Calculated mean nearest-neighbour distance, density and formation energy for crystals of space group P-3m1

I ran r2SCAN calculations in the unnamed plane-wave code on 7 crystals of space group P-3m1, and the table below collects their mean nearest-neighbour distance, density and formation energy. I took the mean atomic mass from the formula, not from the calculations.

```
crystal     mean nearest-neighbour distance (Å)  mean atomic mass (u)  density (g/cm³)  formation energy (eV/atom)
La2YAl3O9                                 2.026                    39            6.193                      −3.581
Sr3TaNb2O9                                2.171                    52            6.506                      −3.112
Hf2SnO6                                   2.183                    64            9.750                      −3.004
TaMo2N3                                   2.184                    69           11.216                      −0.674
YNbBe2Ge2                                 2.402                    58            6.148                      −0.540
LaAl2As2                                  2.630                    69            5.019                      −0.654
Zr2HfSe6                                  2.835                    93            6.515                      −1.179
```

For mean nearest-neighbour distance, the range runs from 2.026 Å for La2YAl3O9 up to 2.835 Å for Zr2HfSe6. As a rule, the mean nearest-neighbour distance is larger where the mean atomic mass is higher, with some exceptions. Hf2SnO6 and YNbBe2Ge2 do not fit the tendency. With 64 u against 58 u, Hf2SnO6 has the higher mean atomic mass, while its mean nearest-neighbour distance of 2.183 Å is smaller than the 2.402 Å of YNbBe2Ge2.